**The formation energy and estimated Vickers hardness of crystals of two elements**

We report the calculated formation energy and estimated Vickers hardness of 6 crystals of two elements. All values come from PBEsol+D3(BJ) runs in SIESTA.

| crystal | formation energy (eV/atom) | estimated Vickers hardness (GPa) |
|---|---|---|
| InSb (zinc blende) | -0.003 | 3 |
| AlSb (zinc blende) | -0.044 | 4 |
| GaSb (zinc blende) | -0.075 | 5 |
| SiC (wurtzite) | -0.291 | 28 |
| SiC (zinc blende) | -0.294 | 28 |
| SiC (P6_3mc) | -0.295 | 28 |

Along the series AlSb 4 GPa, GaSb 5 GPa, InSb 3 GPa, where one element moves down its group, the estimated Vickers hardness does not change monotonically. A higher estimated Vickers hardness mostly goes with a lower formation energy. A mean estimated Vickers hardness of 28 GPa is found for the 3 crystals that contain carbon, against 4 GPa for all others.